## Minimum direct gap and maximum zone-centre phonon frequency without LO shift computed for crystals of space group R-3m that contain tellurium

Below are minimum direct gap and maximum zone-centre phonon frequency without LO shift of 6 crystals of space group R-3m that contain tellurium. All values were calculated in VASP with r2SCAN.

```
crystal  minimum direct gap (eV)  max. phonon at Γ, no LO shift (cm⁻¹)
SnPbTe2                     0.61                                108.88
TlBiTe2                     0.66                                110.73
Pb2TeSe                     0.89                                123.88
Pb2TeS                      0.91                                166.52
CsBiTe2                     1.56                                125.78
KBiTe2                      1.62                                129.99
```

Where the maximum zone-centre phonon frequency without LO shift is higher, the minimum direct gap is mostly larger as well. Pb2TeS is an exception: its maximum zone-centre phonon frequency without LO shift is higher than that of CsBiTe2 (166.52 cm⁻¹ against 125.78 cm⁻¹), yet its minimum direct gap is smaller (0.91 eV against 1.56 eV). Pb2TeSe and CsBiTe2 have nearly the same maximum zone-centre phonon frequency without LO shift (123.88 cm⁻¹ and 125.78 cm⁻¹) but a clearly different minimum direct gap (0.89 eV and 1.56 eV).